Here you find 7 films with (10-10) faces. For each of them, the work function and density of states near the Fermi level were calculated with optB88-vdW in CP2K 2026.2, and the table shows the results. Before these calculations, the structures had been relaxed with another method, PBEsol.

```
crystal,crystal structure,film,work function (eV),DOS within 0.2 eV of the Fermi level (states/eV per atom)
Zr3CN2(10-10),P-3m1,11.3 Å,3.8,0.3
Zr2NbN3(10-10),P-3m1,8.3 Å,4.0,0.6
TiSe(10-10),NiAs type,11.6 Å,4.1,1.0
ZrTaN2(10-10),P-3m1,7.8 Å,4.2,0.5
In(10-10),P6_3/mmc,5.7 Å,4.2,0.5
HfRe2(10-10),P6_3/mmc,13.6 Å,4.3,0.8
ZrTa2C3(10-10),P-3m1,11.0 Å,4.8,0.3
```

Of all crystals in the table, ZrTa2C3(10-10) has the largest work function (4.8 eV), and Zr3CN2(10-10) has the smallest work function (3.8 eV). For these crystals, knowing the work function tells you little about the density of states near the Fermi level.